### Point defects in crystals that contain aluminium: calculated outward shift of the neighbours and maximum shift of a host atom

For 8 point defects in crystals that contain aluminium, the outward shift of the neighbours and maximum shift of a host atom given below were obtained from PET-OMat-S calculations performed with UPET.

```
crystal     crystal structure                                                      defect  mean outward shift of neighbours (Å)  max. shift of a host atom (Å)
Al4As3P                  Pmm2                          As-on-P antisite, cell of 32 atoms                                  0.07                           0.07
GaAlN2                     Cm           Ga-on-Al antisite (site 2 of 3), cell of 36 atoms                                  0.05                           0.06
InAlN2                   P3m1                                In vacancy, cell of 35 atoms                                  0.05                           0.23
Al2SbP                    R3m   P-on-Al antisite (next to 1 P and 3 Sb), cell of 28 atoms                                  0.02                           0.07
Al2Cu                  I4/mcm                                Al vacancy, cell of 23 atoms                                 −0.02                           0.16
GaAlAs2                    Cm                  Al vacancy (site 2 of 2), cell of 31 atoms                                 −0.10                           0.27
AlGa2InAs4                 Pm  As vacancy (next to 2 Al, 1 Ga and 1 In), cell of 31 atoms                                 −0.10                           0.93
AlB4Sb5                  Imm2                  Sb vacancy (next to 3 B), cell of 29 atoms                                 −0.10                           2.82
```

As a rule, though not without exceptions, crystals whose maximum shift of a host atom is larger have a smaller outward shift of the neighbours. An exception is the As-on-P antisite in Al4As3P: its maximum shift of a host atom (0.07 Å) is larger than that of the Ga-on-Al antisite in GaAlN2 (0.06 Å), yet its outward shift of the neighbours (0.07 Å) is larger than that of the Ga-on-Al antisite in GaAlN2 (0.05 Å). The largest maximum shift of a host atom in the table is that of the Sb vacancy in AlB4Sb5, at 2.82 Å, whereas the Ga-on-Al antisite in GaAlN2, at 0.06 Å, has the smallest.